Table of Poisson's ratio and elastic constant C12 for crystals that contain cobalt

The table lists the Poisson's ratio and elastic constant C12 of 12 crystals that contain cobalt. All values were calculated with SevenNet-0 in SevenNet.

\begin{tabular}{lrrr}
\hline
crystal & structure & Poisson's ratio & C12 (GPa) \\
\hline
TiCo2Sn & Heusler & 0.456 & 162.70 \\
MnFeCo4Ni2 & P3m1 & 0.343 & 151.32 \\
CrFeCoGe & F-43m & 0.474 & 193.34 \\
NbCo4W & F-43m & 0.378 & 203.25 \\
Fe5CoCuPt & P4/mmm & 0.429 & 186.71 \\
TiAlCoCu & P4mm & 0.379 & 156.78 \\
Al4CoAgRu2 & R-3m & 0.366 & 145.06 \\
Zr3Co3Si2Ge & P-62m & 0.344 & 118.10 \\
ZrCoBC & P4/nmm & 0.364 & 212.24 \\
TiCo6Mo & P4/mmm & 0.372 & 118.03 \\
LiGa2Co & Heusler & 0.419 & 101.94 \\
TiAl8CoCu2 & P422 & 0.440 & 109.76 \\
\hline
\end{tabular}

No clear trend links the elastic constant C12 to the Poisson's ratio in these crystals. CrFeCoGe has the highest Poisson's ratio in the table, at 0.474. MnFeCo4Ni2 has the lowest, at 0.343. With 0.378 and 0.379, the Poisson's ratio of NbCo4W and TiAlCoCu is nearly the same. The elastic constant C12 of NbCo4W is 203.25 GPa, that of TiAlCoCu is 156.78 GPa.